For 11 magnesium-doped crystals, the table gives the change in volume per atom and substitution energy that MACE-MPA-0 calculations in MACE yield.

```
crystal      crystal structure                      defect  change in volume (%)  substitution energy (eV)
HfTi3Si8                  C222  Mg-doped, cell of 24 atoms                 1.393                     2.504
LiGa2Pt                Heusler  Mg-doped, cell of 32 atoms                 0.424                    -0.456
Ag3BrCl2                  Immm  Mg-doped, cell of 30 atoms                 0.870                    -2.811
Si3Ge2                    C2/m  Mg-doped, cell of 30 atoms                 2.095                     1.151
AlGa3In2As6               P3m1  Mg-doped, cell of 48 atoms                 1.126                     0.155
Al2GaInSb4                  Cm  Mg-doped, cell of 32 atoms                -0.185                    -0.232
Ta                         bcc  Mg-doped, cell of 32 atoms                -0.121                     1.096
Zn2Cd4Se5S                P3m1  Mg-doped, cell of 36 atoms                 0.730                    -1.145
Ti7TaSi8                  Pmmm  Mg-doped, cell of 32 atoms                -0.369                     1.391
NaLiNb2O6                   R3  Mg-doped, cell of 40 atoms                -0.295                    -1.361
ScIr2              cubic Laves  Mg-doped, cell of 24 atoms                -0.402                     1.543
```

The substitution energy ranges from -2.811 eV for Mg-doped Ag3BrCl2 to 2.504 eV for Mg-doped HfTi3Si8. Across the table, the change in volume per atom and the substitution energy vary without any evident connection. On average, the substitution energy is 1.682 eV for the 3 crystals that contain silicon and -0.401 eV for the rest. Neutral defects are considered throughout, and the energies use the pure elements as the reservoir for exchanged atoms.